Below are 10 point defects in crystals that contain sulfur with their maximum gap near the Fermi level and defect formation energy. All values were calculated with PBEsol in Quantum ESPRESSO.

| crystal | crystal structure | defect | max. gap near the Fermi level (eV) | defect formation energy (eV) |
|---|---|---|---|---|
| Mo3Te2Se3S | – | Mo vacancy (next to 2 S, 2 Se and 2 Te), sheet, cell of 26 atoms | 0.4 | 5.0 |
| Pb2TeS | R-3m | Li interstitial, cell of 29 atoms | 0.4 | -0.3 |
| Mg6Te4SeS | C2/m | Mg vacancy (site 1 of 2), cell of 35 atoms | 0.5 | 2.8 |
| ScInCS | P3m1 | S vacancy, cell of 35 atoms | 0.9 | 3.7 |
| MgZn3HgS5 | R3m | S vacancy (next to 4 Zn), cell of 29 atoms | 1.1 | 3.7 |
| Mg3HgSeS3 | Pm | Hg vacancy, cell of 31 atoms | 1.4 | 2.2 |
| Zn2SeS | P3m1 | Se vacancy (site 2 of 3), cell of 35 atoms | 1.4 | 3.3 |
| MgZn2Cd2S5 | R3m | Zn-on-Cd antisite (site 2 of 2), cell of 30 atoms | 1.5 | -0.4 |
| MgZn2CdS4 | Amm2 | S vacancy (next to 2 Mg and 2 Zn), cell of 31 atoms | 1.7 | 4.0 |
| ZnS | Imm2 | S vacancy, +0.75% biaxial strain in the (110) plane, cell of 31 atoms | 2.2 | 2.2 |

I can't see any clear relation between maximum gap near the Fermi level and defect formation energy in this table. The defect formation energy is highest for the Mo vacancy in Mo3Te2Se3S, at 5.0 eV, and lowest for the Zn-on-Cd antisite in MgZn2Cd2S5, at -0.4 eV. For clarity, the defects are neutral and their energies assume atoms are exchanged with the pure elements.